Selenium-doped crystals compared by distance to the site's neighbours, change in volume per atom, substitution energy and density of states near the Fermi level

Calculated with PBEsol in VASP 6.6.1, the distance to the site's neighbours, change in volume per atom, substitution energy and density of states near the Fermi level of 9 selenium-doped crystals are collected in the table below.

```
crystal       crystal structure                      defect  mean distance to neighbours (Å)  change in volume (%)  substitution energy (eV)  DOS within 0.4 eV of the Fermi level (states/eV per atom)
TaNb2N3                   P-6m2  Se-doped, cell of 24 atoms                           2.3826                 5.201                      4.76                                                      0.126
ZnSiP2                      R3m  Se-doped, cell of 28 atoms                           2.4034                 1.155                     -0.33                                                      0.162
Al3Ga4BAs4N4               P3m1  Se-doped, cell of 32 atoms                           2.4042                 0.603                     -0.81                                                      0.109
TaNbCN                     P3m1  Se-doped, cell of 36 atoms                           2.4096                 3.383                      3.97                                                      0.363
HfTaN2                    P-6m2  Se-doped, cell of 36 atoms                           2.4290                 3.785                      5.83                                                      0.332
Ti8C5                      R-3m  Se-doped, cell of 26 atoms                           2.4343                 6.756                      0.24                                                      0.488
InN                   rock salt  Se-doped, cell of 32 atoms                           2.5703                 5.723                      1.43                                                      0.053
GaBSb2                      R3m  Se-doped, cell of 28 atoms                           2.6029                 0.460                      0.82                                                      0.160
SnPbPCl                     R3m  Se-doped, cell of 28 atoms                           2.9904                 1.361                     -0.48                                                      0.147
```

At the top of the distance to the site's neighbours range sits Se-doped SnPbPCl with 2.9904 Å. At the bottom is Se-doped TaNb2N3 with 2.3826 Å. No clear relation between substitution energy and distance to the site's neighbours shows up in this table. The 5 crystals that contain nitrogen have a mean distance to the site's neighbours of 2.4391 Å. The others average 2.6078 Å.